**Formation energy and mean nearest-neighbour distance of crystals that contain nickel**

Here we look at 12 crystals that contain nickel. Their formation energy and mean nearest-neighbour distance were calculated in VASP 6.6.1 with r2SCAN+rVV10, and the table below shows the results. Unlike the other columns, the mean atomic mass was not calculated but simply follows from the formula of each crystal.

| crystal | formation energy (eV/atom) | mean atomic mass (u) | mean nearest-neighbour distance (Å) |
|---|---|---|---|
| CrNi2Se4 (P-42m) | −0.323 | 69.3 | 2.266 |
| Ni2As2Se3S3 (R3) | −0.165 | 60.0 | 2.334 |
| Nb2Al3Ni (P6_3/mmc) | −0.586 | 54.2 | 2.572 |
| NiAg3 (Cu3Au type) | 0.215 | 95.6 | 2.788 |
| NiO2 (CdI2 type) | −0.933 | 30.2 | 1.861 |
| YAlNi (P-62m) | −0.609 | 58.2 | 2.675 |
| Ni3Sn (Cu3Au type) | −0.167 | 73.7 | 2.603 |
| YNi3 (Cu3Au type) | −0.171 | 66.2 | 2.696 |
| Y3Al3Ni2Pd (P-6) | −0.720 | 63.5 | 2.689 |
| Al2Ni (I4/mmm) | −0.404 | 37.6 | 2.531 |
| NiSe2 (Pbca) | −0.285 | 72.2 | 2.441 |
| Al4CoNi2Cu (Pmmm) | −0.534 | 43.5 | 2.469 |

Of all the crystals here, NiAg3 has the highest formation energy (0.215 eV/atom), while NiO2 has the lowest (−0.933 eV/atom). There is a general tendency in the table for the mean atomic mass to increase as the formation energy increases.

Not every pair follows the trend. Compare Al2Ni and Y3Al3Ni2Pd: the formation energy is −0.404 eV/atom for Al2Ni and −0.720 eV/atom for Y3Al3Ni2Pd, while the mean atomic mass is 37.6 u and 63.5 u, so here the mean atomic mass is lower for the crystal whose formation energy is higher. Grouping the crystals gives the following means for the formation energy: −0.571 eV/atom for the 5 that contain aluminium, and −0.261 eV/atom for the remainder.